# The bulk modulus and lattice parameter a of crystals with the cubic Laves structure

The table below lists the bulk modulus and lattice parameter a of 14 crystals with the cubic Laves structure, as calculated with PET-OMAD-S in UPET 0.3.1.

\begin{tabular}{lrr}
\hline
crystal & bulk modulus (GPa) & a (Å) \\
\hline
V2W & 230 & 6.910 \\
HfW2 & 215 & 7.547 \\
ZrW2 & 209 & 7.582 \\
LaIr2 & 174 & 7.659 \\
MgPt2 & 172 & 7.400 \\
SrIr2 & 157 & 7.638 \\
ScNi2 & 146 & 6.812 \\
LaNi2 & 111 & 7.234 \\
LaAg2 & 71 & 8.107 \\
RbSb2 & 35 & 9.128 \\
NaBi2 & 34 & 9.264 \\
KBi2 & 30 & 9.440 \\
RbBi2 & 30 & 9.515 \\
CsBi2 & 30 & 9.617 \\
\hline
\end{tabular}

The 3 crystals that contain tungsten had a mean bulk modulus of 218 GPa, compared with 90 GPa for the others. Crystals with a higher bulk modulus tended to have a smaller lattice parameter a. Compared with ScNi2, HfW2 had a higher bulk modulus, 215 GPa against 146 GPa, and yet a larger lattice parameter a, 7.547 Å against 6.812 Å, contrary to the tendency.